**Mean nearest-neighbour distance and surface energy of films with (100) faces that contain silicon**

Below are the mean nearest-neighbour distance and surface energy of 14 films with (100) faces that contain silicon. Each value was computed with PET-OMAD-S in UPET.

| crystal | crystal structure | film | mean nearest-neighbour distance (Å) | surface energy (J/m²) |
|---|---|---|---|---|
| Si2Ge3Pb(100) | I-4m2 | 8.2 Å | 2.512 | 0.77 |
| TiPtSi2(100) | Pmn2_1 | 3.6 Å | 2.385 | 1.52 |
| BaPtSi3(100) | I4mm | 6.6 Å | 2.602 | 0.90 |
| WSi2(100) | I4/mmm | 8.1 Å | 2.559 | 2.81 |
| Pt4SiGe(100) | C2/m | 13.3 Å | 2.420 | 1.39 |
| ScVSi2(100) | Pmn2_1 | 3.6 Å | 2.460 | 1.86 |
| Si2CN4(100) | Aea2 | 8.3 Å | 1.478 | 1.27 |
| CoNiSi2(100) | P2_1 | 4.5 Å | 2.276 | 1.50 |
| WSiO4(100) | Cmmm | 6.4 Å | 1.813 | 1.47 |
| TaWSi2Ge2(100) | C2/m | 16.4 Å | 2.633 | 1.78 |
| AgIrSi2(100) | Pmn2_1 | 5.4 Å | 2.373 | 1.54 |
| TaSiAs(100) | P4/nmm | 7.0 Å | 2.565 | 2.07 |
| LuRu2Si2(100) | I4/mmm | 6.2 Å | 2.471 | 2.34 |
| ZrSiTe(100) | P4/nmm | 3.7 Å | 2.653 | 1.10 |

No crystal in the table exceeds the mean nearest-neighbour distance of ZrSiTe(100), which is 2.653 Å, and none falls below that of Si2CN4(100), which is 1.478 Å. Sorted by surface energy, the crystals show no systematic order in mean nearest-neighbour distance.